**Calculated volume per atom and density for crystals that contain zinc**

The table lists volume per atom and density for 14 crystals that contain zinc, calculated with MACE-MPA-0 in MACE. The mean atomic mass depends only on the formula of a crystal and is therefore not part of the calculated results.

| crystal | volume per atom (Å³) | density (g/cm³) | mean atomic mass (u) |
|---|---|---|---|
| ZnSnN2 (P3m1) | 14.04 | 6.3 | 53 |
| Hf3Zn (Pmm2) | 20.47 | 12.2 | 150 |
| Mg2Zn2AgAu (P-6m2) | 17.64 | 7.6 | 81 |
| MgZnHgTe3 (P3m1) | 33.77 | 5.5 | 112 |
| Zn4SiGeSn2O12 (R3) | 10.51 | 6.3 | 40 |
| Mg4Zn3O7 (Cm) | 9.87 | 4.9 | 29 |
| Mg2Zn5CdO8 (P1) | 12.84 | 5.0 | 38 |
| Zn2Cd2GeSn3O12 (R3) | 12.29 | 6.6 | 49 |
| ZnSiBi2 (R3m) | 31.22 | 6.8 | 128 |
| Zn3CdTe4 (P3m1) | 31.54 | 5.4 | 102 |
| MgZn2Te3 (Imm2) | 31.39 | 4.7 | 90 |
| Mg2ZnS3 (Immm) | 17.33 | 3.4 | 35 |
| Zn3O4 (Fd-3m) | 11.08 | 5.6 | 37 |
| CsZn4P3 (P4/mmm) | 22.22 | 4.6 | 61 |

As a rule, though not without exceptions, the volume per atom is larger for crystals whose mean atomic mass is higher. The comparison of Hf3Zn with Zn3CdTe4 runs against the tendency: the mean atomic mass of Hf3Zn is higher (150 u against 102 u), whereas its volume per atom is smaller (20.47 Å³ against 31.54 Å³). Averaged over the 3 crystals that contain tellurium, the volume per atom is 32.23 Å³, while the remaining crystals average 16.32 Å³.